We calculated the maximum shift of a host atom and defect formation energy of 13 carbon interstitials with PET-MAD-S 1.6, running the calculations in UPET. The table gathers the results.

```
crystal   crystal structure                            defect  max. shift of a host atom (Å)  defect formation energy (eV)
V15Ru                 Pm-3m  C interstitial, cell of 33 atoms                          0.427                        −1.198
Ge7C                   P3m1  C interstitial, cell of 33 atoms                          0.740                         1.210
Si5C                   Imm2  C interstitial, cell of 31 atoms                          0.663                         1.265
WN                 wurtzite  C interstitial, cell of 37 atoms                          1.405                         1.519
Li                      fcc  C interstitial, cell of 37 atoms                          0.157                         1.728
MgTl              CsCl type  C interstitial, cell of 33 atoms                          0.582                         2.243
RuO2               P4_2/mnm  C interstitial, cell of 25 atoms                          0.414                         2.849
Al2CuRu              P4/mmm  C interstitial, cell of 33 atoms                          0.349                         2.900
NiSi                  P2_13  C interstitial, cell of 33 atoms                          0.657                         2.944
W3Si5Ge                  Cm  C interstitial, cell of 28 atoms                          0.206                         3.792
ZrHfTiN3               P3m1  C interstitial, cell of 25 atoms                          1.237                         4.027
Zr4CN3                Pm-3m  C interstitial, cell of 33 atoms                          1.275                         4.127
ScN               rock salt  C interstitial, cell of 33 atoms                          0.604                         5.195
```

It is worth checking whether maximum shift of a host atom and defect formation energy are related. In this table they show no clear connection. For maximum shift of a host atom, the table runs from 0.157 Å for the C interstitial in Li up to 1.405 Å for the C interstitial in WN. Splitting the table helps here. Crystals that contain nitrogen, 4 in all, average 1.130 Å in maximum shift of a host atom, and the rest average 0.466 Å. We treat the defects as neutral, and their energies are given for atoms exchanged with the pure elements.